The table below lists the ionisation energy, electron affinity and mean nearest-neighbour distance of 11 films with (100) faces, all calculated with PBE in VASP 6.6.1.

| crystal | crystal structure | film | ionisation energy (eV) | electron affinity (eV) | mean nearest-neighbour distance (Å) |
|---|---|---|---|---|---|
| SiGeO4(100) | P-42_1m | 6.5 Å | 8.443 | 5.592 | 1.775 |
| YNbO4(100) | P2_1 | 5.2 Å | 6.784 | 4.003 | 1.987 |
| ZrHfO4(100) | I-4m2 | 8.1 Å | 6.717 | 2.787 | 2.002 |
| HfO2(100) | P4_2/mnm | 9.7 Å | 7.700 | 3.506 | 2.008 |
| LuTiClO3(100) | C2/m | 14.3 Å | 6.502 | 5.100 | 2.043 |
| Mg3ZnO4(100) | I4/mmm | 6.4 Å | 4.834 | 2.585 | 2.114 |
| Ga4AsP2N(100) | – | 8 Å, N at the surface | 5.367 | 4.044 | 2.149 |
| Al2InP3(100) | Imm2 | 8.0 Å | 5.618 | 4.112 | 2.385 |
| Al4Ga2Sb3As3(100) | – | 8 Å, Sb at the surface | 4.621 | 4.031 | 2.500 |
| Ga5Sb4As(100) | Imm2 | 8.7 Å | 4.604 | 3.986 | 2.600 |
| Pb3TeSe2(100) | Immm | 6.7 Å | 4.440 | 4.424 | 3.031 |

As a rough rule, crystals with a larger mean nearest-neighbour distance here tend to have a lower ionisation energy, though not in every case. Compare Al2InP3(100) with Mg3ZnO4(100). Although Al2InP3(100) has the larger mean nearest-neighbour distance, 2.385 Å against 2.114 Å, its ionisation energy of 5.618 eV is higher than that of Mg3ZnO4(100), 4.834 eV. In this set, Pb3TeSe2(100) has the largest mean nearest-neighbour distance, 3.031 Å, and SiGeO4(100) the smallest, 1.775 Å.